For 8 crystals that contain indium I calculated the volume per atom and density with PBEsol+D3(BJ), running the calculations in GPAW 26.7.0. The table lists the results. The mean atomic mass is not a result of the calculations. It follows directly from each formula.

```
crystal,structure,volume per atom (Å³),mean atomic mass (u),density (g/cm³)
InPd,CsCl type,16.49,110.6,11.1
GaInAs2,P-4m2,24.73,83.6,5.6
InP,zinc blende,24.60,72.9,4.9
In3Sb,Cu3Au type,24.92,116.6,7.8
Cs2InAgCl6,Fm-3m,26.91,70.1,4.3
Nb3In,Pm-3n,17.44,98.4,9.4
InRh,CsCl type,15.79,108.9,11.4
In2Au,antifluorite,22.31,142.2,10.6
```

Most crystals with a larger volume per atom come out with a lower density. This does not hold for In3Sb and InP: In3Sb has the larger volume per atom of the two, 24.92 Å³ against 24.60 Å³, and still the higher density, 7.8 g/cm³ against 4.9 g/cm³. The heavier atoms of In3Sb explain why it is denser than InP despite taking up more volume per atom. Their mean mass is 116.6 u, while that of InP is 72.9 u. Because density is mean atomic mass divided by volume per atom, this is the whole reason. Although InP (24.60 Å³) and In3Sb (24.92 Å³) are close in volume per atom, their density differs clearly, with 4.9 g/cm³ for InP against 7.8 g/cm³ for In3Sb.